Calculated volume per atom and formation energy for 9 crystals that contain zirconium follow. Method: MACE-MPA-0, program: MACE 0.3.16. Atomic masses were taken from the formulas. They are not calculation output.

```
crystal        structure  volume per atom (Å³)  formation energy (eV/atom)  mean atomic mass (u)
Zr4Hf3Ge            Pmm2                21.795                      -0.118                121.62
ZrNi6Si6          P6/mmm                12.235                      -0.578                 47.07
Zr3C2               R-3m                15.708                      -0.759                 59.54
Zr4C3N              R-3m                12.943                      -1.126                 51.87
Zr4HfN5             Immm                12.125                      -1.761                 61.34
ZrSnPb2O6             Cm                14.815                      -2.065                 72.03
ZrTiGe2O8             P2                12.059                      -2.504                 34.36
Zr3Si4SnS2O14         Pm                12.935                      -2.638                 33.03
ZrHf2GeO8          I-42m                11.131                      -3.191                 54.07
```

Of all entries, Zr4Hf3Ge shows the largest volume per atom (21.795 Å³) and ZrHf2GeO8 the smallest (11.131 Å³). The table shows a tendency for formation energy to follow volume per atom. Crystals with a larger volume per atom mostly have a higher formation energy. The tendency does not hold for ZrSnPb2O6 and ZrNi6Si6. Despite a larger volume per atom (14.815 Å³ against 12.235 Å³), ZrSnPb2O6 has a lower formation energy, -2.065 eV/atom against -0.578 eV/atom.